## Crystals that contain germanium compared by effective electron mass and minimum direct gap

The values of effective electron mass and minimum direct gap in this table are calculated, not measured. They come from r2SCAN runs in VASP for 7 crystals that contain germanium. rVV10 was used for the preceding structure relaxation. Unlike the other columns, the mean atomic mass follows directly from the formula.

<table>
<tr><th>crystal</th><th>structure</th><th>mean atomic mass (u)</th><th>electron mass (mₑ)</th><th>minimum direct gap (eV)</th></tr>
<tr><td>GeSnTeSe</td><td>R3m</td><td>99</td><td>0.23</td><td>0.618</td></tr>
<tr><td>Ge4TeSeS2</td><td>Pm</td><td>70</td><td>0.27</td><td>0.952</td></tr>
<tr><td>Ge4Se3S</td><td>Pm</td><td>70</td><td>0.30</td><td>1.373</td></tr>
<tr><td>GeS</td><td>Pnma</td><td>52</td><td>0.32</td><td>1.545</td></tr>
<tr><td>In3GeSbSe7</td><td>P3m1</td><td>91</td><td>0.32</td><td>0.738</td></tr>
<tr><td>ScGe2SbTe5</td><td>P3m1</td><td>106</td><td>0.37</td><td>0.416</td></tr>
<tr><td>Sc3GeSbSe7</td><td>P3m1</td><td>74</td><td>1.45</td><td>1.158</td></tr>
</table>

In this set, the mean atomic mass does not follow the effective electron mass in any clear way. The 3 crystals that contain antimony have a mean effective electron mass of 0.71 mₑ. The others have a mean of 0.28 mₑ. Sc3GeSbSe7 has the largest effective electron mass in the table, at 1.45 mₑ. GeSnTeSe has the smallest, at 0.23 mₑ.